# Calculated distance to the site's neighbours and change in volume per atom of antimony-doped crystals

The table below lists the distance to the site's neighbours and change in volume per atom of 11 antimony-doped crystals, all calculated with PBEsol in VASP 6.6.1.

| crystal | crystal structure | defect | mean distance to neighbours (Å) | change in volume (%) |
|---|---|---|---|---|
| CdSnP2 | R3m | Sb-doped, cell of 28 atoms | 2.6449 | 2.104 |
| GeTe | R3m | Sb-doped, cell of 32 atoms | 2.9028 | -1.358 |
| Ge2SnTe2Se | P3m1 | Sb-doped, cell of 24 atoms | 2.7657 | -1.461 |
| ZnCu2SiTe4 | I-42m | Sb-doped, cell of 32 atoms | 2.5446 | -0.143 |
| Pb2TeS | P4/mmm | Sb-doped, cell of 32 atoms | 3.0593 | -0.737 |
| ZnS | zinc blende | Sb-doped, cell of 32 atoms | 2.5263 | 2.438 |
| NiCuAgSn | F-43m | Sb-doped, cell of 32 atoms | 2.6566 | 0.228 |
| ZnGeN2 | R3m | Sb-doped, cell of 28 atoms | 2.1408 | 3.077 |
| Si3GeO8 | P-4 | Sb-doped, cell of 24 atoms | 1.9905 | 5.309 |
| In5As4P | R3m | Sb-doped, cell of 30 atoms | 2.7755 | 1.422 |
| Si3Sn | P-4m2 | Sb-doped, cell of 32 atoms | 2.5918 | -0.252 |

On the whole, the change in volume per atom runs against the distance to the site's neighbours, with crystals of larger distance to the site's neighbours mostly showing a smaller change in volume per atom. The trend does not hold for every pair. For Sb-doped In5As4P the distance to the site's neighbours is 2.7755 Å, larger than the 2.5918 Å of Sb-doped Si3Sn, but the change in volume per atom of Sb-doped In5As4P is 1.422 %, which is larger than the -0.252 % found for Sb-doped Si3Sn. For Sb-doped Ge2SnTe2Se and Sb-doped In5As4P, the distance to the site's neighbours takes almost the same value (2.7657 Å and 2.7755 Å), whereas the change in volume per atom clearly does not (-1.461 % and 1.422 %). Separating the table into the 4 crystals that contain tellurium and the rest gives mean values of the distance to the site's neighbours of 2.8181 Å and 2.4752 Å respectively. The distance to the site's neighbours ranges from 1.9905 Å for Sb-doped Si3GeO8 to 3.0593 Å for Sb-doped Pb2TeS.